# Table of Young's modulus, volume per atom, elastic constant C13 and lattice parameter c for crystals with the wurtzite structure that contain nitrogen

Calculated with r2SCAN in the unnamed code, the Young's modulus, volume per atom, elastic constant C13 and lattice parameter c of 7 crystals with the wurtzite structure that contain nitrogen are collected in the table below.

| crystal | Young's modulus (GPa) | volume per atom (Å³) | C13 (GPa) | c (Å) |
|---|---|---|---|---|
| AcN | 50 | 24.95 | 70 | 6.27 |
| LaN | 58 | 21.91 | 81 | 5.86 |
| InN | 149 | 15.60 | 91 | 5.72 |
| GaN | 287 | 11.37 | 95 | 5.18 |
| AlN | 329 | 10.40 | 105 | 4.98 |
| TaN | 217 | 12.94 | 215 | 6.09 |
| WN | 191 | 11.68 | 255 | 6.42 |

As a rule, a higher Young's modulus goes with a smaller volume per atom in this table, though not in every case. Compared with WN, TaN has the higher Young's modulus (217 GPa against 191 GPa), yet its volume per atom, at 12.94 Å³ against 11.68 Å³, is larger. Down the group, with all else equal, the volume per atom rises step by step: AlN 10.40 Å³, GaN 11.37 Å³, InN 15.60 Å³.